## Worked example: shear modulus, density and transverse speed of sound of crystals that contain palladium

The shear modulus, density and transverse speed of sound of 12 crystals that contain palladium appear in the table that follows. They come from calculations with SevenNet-l3i5, carried out in SevenNet.

```
crystal       structure  shear modulus (GPa)  density (g/cm³)  transverse speed of sound (km/s)
CoPd2PtSi4           Pm                 41.4            8.414                               2.2
PdRu              P-3m1                 59.4           11.641                               2.3
Sr2PdSe3           Immm                 19.9            5.140                               2.0
NiPd3Ir2Si3          Pm                 45.0           11.277                               2.0
CoPdSi2            Pmmn                 35.2            7.316                               2.2
VPd3         Cu3Au type                 66.2           10.313                               2.5
Cd7Pd3            Im-3m                 10.2            8.435                               1.1
NiPd               Pmmn                 65.9           10.386                               2.5
PdPt3        Cu3Au type                 58.8           18.372                               1.8
LuPd4P2        P4_2/mnm                 23.4            9.692                               1.6
CoPdGe2            P2_1                 22.5            8.886                               1.6
LiPd               R-3m                 28.8            6.621                               2.1
```

Crystals with a higher density tend, on the whole, to have a higher shear modulus as well. Compare Cd7Pd3 with LiPd. The density of Cd7Pd3 is higher (8.435 g/cm³ against 6.621 g/cm³), while its shear modulus is lower (10.2 GPa against 28.8 GPa). Likewise, PdPt3 has a higher density than VPd3 (18.372 g/cm³ and 10.313 g/cm³ respectively), while its shear modulus is lower (58.8 GPa and 66.2 GPa). Compare CoPd2PtSi4 and Cd7Pd3. Their densities are nearly equal (8.414 g/cm³ and 8.435 g/cm³), whereas the shear modulus is 41.4 GPa for the one and 10.2 GPa for the other. Looking down the density column, the values run from 5.140 g/cm³ for Sr2PdSe3 up to 18.372 g/cm³ for PdPt3.